The table below lists the maximum shift of a host atom, defect formation energy and outward shift of the neighbours of 13 point defects in crystals that contain boron. I calculated all values with PBE in Quantum ESPRESSO 7.5.

| crystal | crystal structure | defect | max. shift of a host atom (Å) | defect formation energy (eV) | mean outward shift of neighbours (Å) |
|---|---|---|---|---|---|
| B3AsN2 | Imm2 | As-on-B antisite (3-fold site), cell of 30 atoms | 0.46 | 4.4 | 0.41 |
| B2PN | P3m1 | P-on-B antisite (3-fold site), cell of 36 atoms | 0.37 | 2.7 | 0.36 |
| K3Nb3B2O12 | P-62m | B vacancy, cell of 39 atoms | 0.43 | 10.4 | 0.25 |
| B13C2 | R-3m | B vacancy (next to 2 C), cell of 29 atoms | 0.13 | 0.7 | 0.13 |
| B4P3N | Pmm2 | P vacancy (site 2 of 2), cell of 31 atoms | 0.22 | 4.8 | 0.08 |
| AlB2N3 | Cmc2_1 | Al vacancy, cell of 47 atoms | 0.17 | 5.8 | 0.06 |
| YB2 | P6/mmm | Y vacancy, cell of 23 atoms | 0.04 | 4.6 | 0.00 |
| BAs | zinc blende | B vacancy, cell of 31 atoms | 0.01 | 2.4 | -0.01 |
| Ta3B2 | P4/mbm | Ta vacancy (12-fold site), cell of 29 atoms | 0.07 | 2.1 | -0.03 |
| Co23B6 | Fm-3m | B vacancy, cell of 28 atoms | 0.06 | 1.0 | -0.05 |
| B4PN3 | P-43m | P vacancy, cell of 63 atoms | 0.07 | 3.4 | -0.06 |
| Ti3Co20B6 | Fm-3m | B-on-Co antisite (14-fold site), cell of 29 atoms | 0.11 | 1.0 | -0.08 |
| BN | – | N vacancy, sheet, cell of 31 atoms | 0.10 | 7.7 | -0.10 |

I see a tendency for maximum shift of a host atom and outward shift of the neighbours to go up together, with some exceptions. Compare the B-on-Co antisite in Ti3Co20B6 with the Y vacancy in YB2: with maximum shift of a host atom values of 0.11 Å and 0.04 Å, the maximum shift of a host atom of the B-on-Co antisite in Ti3Co20B6 is larger. Its outward shift of the neighbours, however, is smaller, at -0.08 Å against 0.00 Å. The N vacancy in BN and the B vacancy in BAs do not follow the tendency either: the N vacancy in BN has the larger maximum shift of a host atom (0.10 Å against 0.01 Å), yet its outward shift of the neighbours is smaller (-0.10 Å against -0.01 Å). Of all entries, the As-on-B antisite in B3AsN2 has the largest maximum shift of a host atom, at 0.46 Å, and the B vacancy in BAs the smallest, at 0.01 Å. For the defect energies, the defects are neutral and any atom added or removed is exchanged with its pure element.